# Crystals of the CsCl type compared by density, lattice parameter a and maximum zone-centre phonon frequency without LO shift

The values of density, lattice parameter a and maximum zone-centre phonon frequency without LO shift in this table are calculated, not measured. They come from EAM runs in LAMMPS 22 Jul 2025 for 16 crystals of the CsCl type.

| crystal | density (g/cm³) | a (Å) | max. phonon at Γ, no LO shift (cm⁻¹) |
|---|---|---|---|
| AlCu | 5.37 | 3.04 | 240.25 |
| CuW | 14.64 | 3.04 | 232.07 |
| AgPb | 11.30 | 3.59 | 104.72 |
| AlCo | 6.52 | 2.80 | 372.83 |
| AuPd | 15.65 | 3.18 | 146.73 |
| TiNi | 6.25 | 3.05 | 266.70 |
| CoMo | 9.38 | 3.01 | 236.86 |
| AuW | 18.64 | 3.24 | 139.93 |
| ZrTi | 5.73 | 3.43 | 228.35 |
| NiPd | 10.28 | 2.99 | 217.56 |
| CoPt | 16.97 | 2.92 | 224.70 |
| TaPd | 13.74 | 3.26 | 164.54 |
| TaPt | 17.76 | 3.28 | 127.32 |
| AgW | 14.69 | 3.21 | 192.69 |
| CoNi | 8.83 | 2.81 | 279.73 |
| TaMo | 13.75 | 3.22 | 173.79 |

The highest maximum zone-centre phonon frequency without LO shift here is 372.83 cm⁻¹, for AlCo. The lowest is 104.72 cm⁻¹, for AgPb. A larger lattice parameter a usually goes with a lower maximum zone-centre phonon frequency without LO shift here. This is a tendency, not a strict rule. Compare ZrTi with AuPd. The lattice parameter a of ZrTi is larger, at 3.43 Å versus 3.18 Å. Its maximum zone-centre phonon frequency without LO shift, at 228.35 cm⁻¹ versus 146.73 cm⁻¹, is higher all the same. TiNi and CoPt form a further exception. TiNi has the larger lattice parameter a, 3.05 Å against 2.92 Å, yet its maximum zone-centre phonon frequency without LO shift is higher, 266.70 cm⁻¹ against 224.70 cm⁻¹. Along CuW 232.07 cm⁻¹, AgW 192.69 cm⁻¹, AuW 139.93 cm⁻¹, only one element changes, each time to the next one down its group. The maximum zone-centre phonon frequency without LO shift drops with each step.